What follows is a table of 8 single layers with their maximum atomic spin moment and mean nearest-neighbour distance, each value calculated with PBE in the unnamed code.

```
crystal     max. spin moment of an atom (μB)  mean nearest-neighbour distance (Å)
MnBr2                                    4.4                               2.7040
CoCl2                                    2.5                               2.4407
Ni2P2Se5S                                1.1                               2.2418
V2Br3F3                                  1.6                               2.2024
Cr2SiGeSe6                               2.9                               2.3909
CdFeBr4                                  3.5                               2.6766
V2Br3Cl3                                 1.8                               2.4435
MgMnZn2Cl8                               4.4                               2.5021
```

The maximum atomic spin moment and the mean nearest-neighbour distance broadly go together here, so that a larger maximum atomic spin moment usually comes with a larger mean nearest-neighbour distance. Cr2SiGeSe6 and V2Br3Cl3 go against the trend. With a maximum atomic spin moment of 2.9 μB, Cr2SiGeSe6 lies above V2Br3Cl3 at 1.8 μB, while its mean nearest-neighbour distance is smaller, at 2.3909 Å against 2.4435 Å. No crystal in the table has a mean nearest-neighbour distance above that of MnBr2, which is 2.7040 Å, or below that of V2Br3F3, which is 2.2024 Å.